We calculated the estimated Vickers hardness and density of 7 crystals of space group P-42m with LDA in CP2K 2026.2. The results are collected in the table below.

```
crystal,estimated Vickers hardness (GPa),density (g/cm³)
Al4SbAsP2,6.4,3.38
Si5Ge2C,11.0,3.60
Si5GeSn2,7.7,4.10
Ga4SbAsP2,7.0,5.02
In4SbAsP2,4.2,5.39
In4SbAs2P,4.0,5.57
AlGaIn2N4,12.0,6.19
```

For these crystals, the estimated Vickers hardness and the density are not related in any obvious way. The highest density in the table belongs to AlGaIn2N4 (6.19 g/cm³), and the lowest to Al4SbAsP2 (3.38 g/cm³). Consider the series Al4SbAsP2 3.38 g/cm³, Ga4SbAsP2 5.02 g/cm³, In4SbAsP2 5.39 g/cm³. One element is replaced by the next one down the same group, and each time the density increases. Averaged over the 3 crystals that contain indium, the density is 5.72 g/cm³. Averaged over the rest, it is 4.02 g/cm³.